## Calculated mean nearest-neighbour distance and surface energy of films with (110) faces

Calculated values of mean nearest-neighbour distance and surface energy are given for 7 films with (110) faces. All calculations were carried out in CP2K at the PBE+D4 level.

| crystal | crystal structure | film | mean nearest-neighbour distance (Å) | surface energy (J/m²) |
|---|---|---|---|---|
| CaSO4(110) | F-43m | 12.0 Å | 1.63 | 0.2 |
| KCl(110) | CsCl type | 8.1 Å | 3.26 | 0.3 |
| TeSe(110) | P4/mmm | 11.6 Å | 2.89 | 0.4 |
| SrCaSbI(110) | P4/mmm | 9.9 Å | 3.18 | 0.4 |
| CdSe(110) | zinc blende | 6.5 Å | 2.62 | 0.5 |
| CuSe(110) | zinc blende | 3.8 Å | 2.31 | 0.7 |
| GaP(110) | zinc blende | 5.8 Å | 2.35 | 1.1 |

At the upper end of the range of mean nearest-neighbour distance lies KCl(110) with 3.26 Å. At the lower end lies CaSO4(110) with 1.63 Å. The mean nearest-neighbour distance and the surface energy appear to be unrelated for the crystals listed here. A similar mean nearest-neighbour distance does not imply a similar surface energy, as seen for CuSe(110) (2.31 Å, 0.7 J/m²) and GaP(110) (2.35 Å, 1.1 J/m²).